# Crystals that contain selenium: density, maximum atomic spin moment and volume per atom

This table holds density, maximum atomic spin moment and volume per atom of 19 crystals that contain selenium. None of it is measured. I calculated everything with r2SCAN+rVV10 in VASP. Whether each of these crystals can be made is open. Calculations of this kind do not answer it, and some crystals are purely theoretical.

```
crystal            density (g/cm³)  max. spin moment of an atom (μB)  volume per atom (Å³)
Zn2CrSe4 (P-42m)             4.566                             2.279                25.908
V4Te7Se (P3m1)               6.373                             1.290                25.535
AgMoP2Se6 (C2)               5.147                             2.361                23.861
ReSnSe4 (P2/m)               7.270                             1.774                23.634
ZrCrSe4 (P2/m)               5.561                             2.934                22.849
ZnFeSe2 (P-4m2)              5.222                             3.418                22.191
Ga2Fe2Se5 (P-3m1)            5.448                             3.545                21.876
Mn2P2Se3S3 (R3)              3.840                             4.376                21.832
VPtSe4 (P-3m1)               7.412                             1.595                20.981
VPt2Se6 (C2/m)               8.052                             1.693                20.965
CrSe2 (Fd-3m)                5.595                             2.882                20.767
VSe2 (P6_3/mmc)              5.588                             1.128                20.689
CrSe2 (CdI2 type)            5.734                             2.861                20.264
Ni2P2Se3S3 (R3)              4.268                             1.322                19.935
VMoSe2S2 (P-6m2)             5.304                             1.077                19.253
VWSe2S2 (P-6m2)              6.598                             1.030                19.164
CrSe2 (Pa-3)                 6.159                             2.909                18.867
VCrSe2S2 (P3m1)              4.923                             1.022                18.271
FeSe (rock salt)             6.279                             3.557                17.825
```

The maximum atomic spin moment ranges from 1.022 μB for VCrSe2S2 to 4.376 μB for Mn2P2Se3S3. The volume per atom and the maximum atomic spin moment show no clear connection here. Averaged over the 7 crystals that contain vanadium, the maximum atomic spin moment is 1.262 μB. For the others it is 2.852 μB. VWSe2S2 and CrSe2 (Pa-3) have nearly the same volume per atom, 19.164 Å³ and 18.867 Å³, but clearly different maximum atomic spin moments: 1.030 μB and 2.909 μB.